**Density, mean nearest-neighbour distance and formation energy of crystals that contain beryllium**

The table lists 12 crystals that contain beryllium with their density, mean nearest-neighbour distance and formation energy. We calculate all values with PET-MAD-S 1.6+D3(BJ) in UPET.

| crystal | structure | density (g/cm³) | mean nearest-neighbour distance (Å) | formation energy (eV/atom) |
|---|---|---|---|---|
| BeAl2P2S | P-6m2 | 2.4 | 2.234 | −0.404 |
| Sc2BeP2S | P-6m2 | 2.5 | 2.304 | −1.135 |
| LiBeAs | P4/nmm | 3.6 | 2.397 | −0.595 |
| Be2PI | R3m | 3.6 | 2.187 | −0.348 |
| MgBeSe2 | P3m1 | 3.7 | 2.312 | −1.094 |
| Zn2Be2SeS3 | P3m1 | 3.9 | 2.186 | −1.045 |
| ZnBeGaCuS4 | I-4 | 4.0 | 2.179 | −0.975 |
| BeIn2P2S | P-6m2 | 4.1 | 2.334 | −0.156 |
| Be2GaN2Cl | P-6m2 | 4.3 | 1.891 | −0.660 |
| Be2InN2Cl | P-6m2 | 5.0 | 1.956 | −0.564 |
| Zn2BeHg3S6 | Cm | 6.1 | 2.302 | −0.628 |
| LuBe2N2Cl | P-6m2 | 6.4 | 1.969 | −1.286 |

The formation energy ranges from −1.286 eV/atom for LuBe2N2Cl to −0.156 eV/atom for BeIn2P2S. The mean nearest-neighbour distance neither rises nor falls in any clear way with the formation energy here. Group the crystals. Those that contain phosphorus (4 of them) average −0.511 eV/atom in formation energy. The remaining ones average −0.856 eV/atom.